Calculated Debye temperature, density and longitudinal speed of sound of crystals that contain tantalum

The table below lists Debye temperature, density and longitudinal speed of sound for 14 crystals that contain tantalum. All values were calculated at the r2SCAN level with VASP.

| crystal | structure | elastic Debye temperature (K) | density (g/cm³) | longitudinal speed of sound (km/s) |
|---|---|---|---|---|
| TaPt | Pmma | 305.9 | 19.230 | 4.6 |
| Ta3AgPtW3 | Pmmm | 275.2 | 17.408 | 4.5 |
| TaPd | P4/mmm | 304.3 | 14.812 | 4.7 |
| Ta4NbMo | C2/m | 277.8 | 14.309 | 4.6 |
| TaV2 | cubic Laves | 246.0 | 10.464 | 4.9 |
| ZrTaC2 | P4/mmm | 649.9 | 10.247 | 7.4 |
| ScTaFe2 | Heusler | 444.1 | 9.847 | 5.8 |
| HfTaSi2 | P4/mmm | 333.7 | 9.659 | 4.9 |
| TaNbSi2 | P4/mmm | 390.3 | 8.103 | 5.7 |
| ZrTaSi2 | P4/mmm | 369.2 | 7.520 | 5.5 |
| TiTaSi2 | P4/mmm | 367.1 | 7.083 | 5.6 |
| CaTa2O6 | Fm-3m | 579.3 | 6.773 | 7.5 |
| TiTaSi4 | F222 | 605.7 | 6.641 | 7.2 |
| K2TaNbO6 | P4/mmm | 667.2 | 5.760 | 8.0 |

Crystals with a higher Debye temperature tend to have a higher longitudinal speed of sound as well, though not in every case. TaPt and TaV2 do not follow this tendency. TaPt has the higher Debye temperature (305.9 K against 246.0 K), but its longitudinal speed of sound (4.6 km/s) is lower than that of TaV2 (4.9 km/s).